Bulk modulus, lattice parameter a and Young's modulus of crystals of space group Pc that contain nitrogen

The rows hold 12 crystals of space group Pc that contain nitrogen. Their bulk modulus, lattice parameter a and Young's modulus are calculated values, obtained with PET-MAD-S 1.6 in UPET.

\begin{tabular}{lrrr}
\hline
crystal & bulk modulus (GPa) & a (Å) & Young's modulus (GPa) \\
\hline
TaNbN2 & 275 & 4.103 & 526.4 \\
Zn2SiGeN4 & 190 & 5.107 & 281.2 \\
ZrWN2O2 & 185 & 5.032 & 241.0 \\
Zn2SiSnN4 & 170 & 5.252 & 229.3 \\
Mg2SiGeN4 & 167 & 5.091 & 252.3 \\
Zn2GeSnN4 & 161 & 5.333 & 214.5 \\
Ta2PN2Cl & 151 & 5.924 & 163.4 \\
Mg2SiSnN4 & 148 & 5.250 & 211.6 \\
Nb2AsN & 141 & 4.452 & 209.7 \\
Mg2GeSnN4 & 138 & 5.342 & 196.4 \\
AlGaPN & 114 & 5.832 & 162.2 \\
AlGaAsN & 87 & 5.907 & 112.9 \\
\hline
\end{tabular}

Young's modulus and lattice parameter a run in opposite directions, as a rule. A higher Young's modulus mostly comes with a smaller lattice parameter a. Exceptions exist. Take Zn2SiGeN4: its Young's modulus, 281.2 GPa, is higher than that of Nb2AsN, 209.7 GPa. Yet its lattice parameter a, 5.107 Å, is larger than that of Nb2AsN, 4.452 Å. No crystal in the table exceeds Ta2PN2Cl in lattice parameter a, at 5.924 Å. None falls below TaNbN2, at 4.103 Å. These calculations do not show whether all of these crystals can be made. Some exist only on paper.